Listed here are 10 crystals that contain manganese with their net spin moments per atom. The values come from calculations with PW91, run in SIESTA. The geometries used here come from an earlier relaxation with PBE. The column of mean atomic masses is taken from the formulas and not from the calculations.

| crystal | net moment per atom (μB) | mean atomic mass (u) |
|---|---|---|
| MnAu (CsCl type) | 0.000 | 126 |
| MnHg (CsCl type) | 0.000 | 128 |
| LiMn (CsCl type) | 0.000 | 31 |
| MnAl (CsCl type) | 0.000 | 41 |
| Mn2In8CuAg (P422) | 0.005 | 100 |
| Ba2ZrMnO6 (P4/mmm) | 0.300 | 52 |
| BaSrZrMnO6 (Pmmm) | 0.300 | 47 |
| La2MnSiO6 (P-1) | 0.500 | 46 |
| Mn4ZnCdS8 (F-43m) | 0.610 | 47 |
| Mn6GaAuC2 (P4/mmm) | 1.481 | 62 |

Sorting the table by net spin moment per atom does not bring the mean atomic masses into any clear order.